Crystals that contain indium and their mean nearest-neighbour distance and density

The table lists the mean nearest-neighbour distance and density of 15 crystals that contain indium, as calculated with revPBE+D3(BJ) in Quantum ESPRESSO. The mean atomic mass follows from the composition and is therefore not a calculated result.

| crystal | mean nearest-neighbour distance (Å) | mean atomic mass (u) | density (g/cm³) |
|---|---|---|---|
| AlInP2 (P-4m2) | 2.4003 | 50.94 | 3.8 |
| GaInP2 (P3m1) | 2.3967 | 61.62 | 4.6 |
| InBPN (P3m1) | 1.8082 | 42.65 | 5.2 |
| GaInAs2 (P3m1) | 2.5019 | 83.60 | 5.5 |
| InAlN2 (R3m) | 1.9458 | 42.45 | 5.5 |
| InS (rock salt) | 2.7917 | 73.44 | 5.6 |
| GaInSb2 (P3m1) | 2.6920 | 107.02 | 5.7 |
| In4PN3 (P-43m) | 2.2431 | 66.53 | 6.2 |
| Ga3InN4 (P3m1) | 1.9679 | 47.50 | 6.3 |
| InCuO2 (R-3m) | 1.9304 | 52.59 | 6.4 |
| InSe (rock salt) | 2.9037 | 96.90 | 6.6 |
| InAs (rock salt) | 2.8276 | 94.87 | 7.0 |
| InAgO2 (R-3m) | 2.1174 | 63.67 | 7.1 |
| InSb (rock salt) | 3.0183 | 118.29 | 7.1 |
| InN (rock salt) | 2.3331 | 64.41 | 8.4 |

Crystals with a larger mean nearest-neighbour distance tend to have a higher mean atomic mass as well. The tendency is not followed by AlInP2 and In4PN3. Although the mean nearest-neighbour distance of AlInP2 is larger (2.4003 Å against 2.2431 Å), its mean atomic mass is lower than that of In4PN3 (50.94 u against 66.53 u). Values of mean nearest-neighbour distance extend from 1.8082 Å, calculated for InBPN, up to 3.0183 Å, calculated for InSb.